### Crystals that contain oxygen: band gaps

The table below lists the band gaps of 7 crystals that contain oxygen, calculated with r2SCAN+SOC in the unnamed code. Before these calculations, the structures had been relaxed with a different method, r2SCAN. The formula alone determines the mean atomic mass, so that column is not a result of the calculations.

| crystal | band gap (eV) | mean atomic mass (u) |
|---|---|---|
| SrTiO3 (P6_3/mmc) | 2.242 | 36.7 |
| TaAgO3 (R-3c) | 2.253 | 67.4 |
| NaTaO3 (R3c) | 3.283 | 50.4 |
| Sr6Li2SbAsO12 (R-3) | 3.832 | 42.2 |
| LiTaO3 (R3c) | 4.235 | 47.2 |
| HfO2 (P2_1/c) | 4.590 | 70.2 |
| Sc2Si2O7 (C2/m) | 4.950 | 23.5 |

Start with the extremes: the band gap is largest for Sc2Si2O7, at 4.950 eV, and smallest for SrTiO3, at 2.242 eV. In this table, band gap and mean atomic mass show no clear relation. Compare SrTiO3 and TaAgO3: the band gap is almost equal (2.242 eV against 2.253 eV), while the mean atomic mass is 36.7 u against 67.4 u.